**Density of states near the Fermi level and maximum shift of a host atom for a set of point defects in crystals that contain silicon**

Listed here are 10 point defects in crystals that contain silicon together with their density of states near the Fermi level and maximum shift of a host atom. The calculations used r2SCAN as implemented in VASP 6.6.1.

| crystal | crystal structure | defect | DOS within 0.4 eV of the Fermi level (states/eV per atom) | max. shift of a host atom (Å) |
|---|---|---|---|---|
| MnSi | P2_13 | Si-on-Mn antisite, cell of 32 atoms | 0.469 | 0.162 |
| PdPtSi | I-4m2 | Pd vacancy, cell of 23 atoms | 0.374 | 0.099 |
| HfSi | Pnma | Hf interstitial, cell of 33 atoms | 0.362 | 2.353 |
| LaRhSi3 | I4mm | Si interstitial, cell of 26 atoms | 0.331 | 1.051 |
| FePdSi4 | R-3m | Pd-on-Fe antisite, cell of 24 atoms | 0.279 | 0.170 |
| HfTi2NbSi8 | Pm | Ti vacancy (site 1 of 2), cell of 23 atoms | 0.231 | 0.130 |
| CoNiSi4 | R-3m | Ni vacancy, cell of 23 atoms | 0.225 | 0.073 |
| Si4GeC3 | Pm | Si-on-Ge antisite, cell of 32 atoms | 0.087 | 0.027 |
| Si3Ge2Sn2C3 | P3m1 | Si-on-C antisite (site 2 of 3), cell of 30 atoms | 0.070 | 0.385 |
| Si4GeSn2C5 | P3m1 | Si vacancy (site 1 of 4), cell of 35 atoms | 0.045 | 0.380 |

The largest maximum shift of a host atom in the table belongs to the Hf interstitial in HfSi, at 2.353 Å, and the smallest to the Si-on-Ge antisite in Si4GeC3, at 0.027 Å. The maximum shift of a host atom and the density of states near the Fermi level of these crystals vary independently, as far as the table shows.